# Mean nearest-neighbour distance, maximum zone-centre phonon frequency without LO shift and minimum direct gap across crystals that contain indium

Mean nearest-neighbour distance, maximum zone-centre phonon frequency without LO shift and minimum direct gap, calculated with r2SCAN in GPAW 26.7.0, for 6 crystals that contain indium. Values are below.

```
crystal   structure  mean nearest-neighbour distance (Å)  max. phonon at Γ, no LO shift (cm⁻¹)  minimum direct gap (eV)
Al3InAs4      P-43m                               2.4880                                 369.0                    1.884
KInSe2        P-4m2                               2.7519                                 219.6                    1.348
LiInTe2      I4/mcm                               2.9808                                 195.2                    1.025
AlInAs2         R3m                               2.5007                                 354.3                    1.061
AlInAs2       P-4m2                               2.5149                                 352.6                    1.197
In2AsP         P3m1                               2.5813                                 328.3                    0.533
```

Ranking by mean nearest-neighbour distance is ranking by maximum zone-centre phonon frequency without LO shift turned upside down, without exception. The mean nearest-neighbour distance of LiInTe2 is the largest here, 2.9808 Å. That of Al3InAs4 is the smallest, 2.4880 Å.